### Mean nearest-neighbour distance, formation energy and density of states near the Fermi level of crystals of two elements

The table covers 10 crystals of two elements. Its columns give the mean nearest-neighbour distance, formation energy and density of states near the Fermi level, computed with r2SCAN+rVV10 in the unnamed code.

| crystal | structure | mean nearest-neighbour distance (Å) | formation energy (eV/atom) | DOS within 0.2 eV of the Fermi level (states/eV per atom) |
|---|---|---|---|---|
| Pd2Pt7 | P-31m | 2.7593 | −0.020 | 1.765 |
| TaRu3 | P6_3/mmc | 2.6946 | −0.190 | 1.175 |
| TaNi3 | P6_3/mmc | 2.4917 | −0.326 | 0.485 |
| InPd5 | P-62m | 2.7733 | −0.350 | 0.686 |
| Pt3Te4 | R-3m | 2.6433 | −0.406 | 0.307 |
| CoSi2 | fluorite | 2.2980 | −0.425 | 0.323 |
| TaIr3 | P6_3/mmc | 2.7278 | −0.732 | 0.329 |
| Y3O | P6_322 | 2.4438 | −1.553 | 1.196 |
| Zr3O | P6_322 | 2.2674 | −1.562 | 0.626 |
| Sc3O | P6_322 | 2.2393 | −1.610 | 1.262 |

Here formation energy and mean nearest-neighbour distance mostly rise together. A higher formation energy usually comes with a larger mean nearest-neighbour distance. TaNi3 is an exception. Its formation energy is higher than that of TaIr3 (−0.326 eV/atom against −0.732 eV/atom). Yet its mean nearest-neighbour distance is smaller: 2.4917 Å against 2.7278 Å. For the 3 crystals that contain oxygen, the formation energy averages −1.575 eV/atom. For all the others it averages −0.350 eV/atom.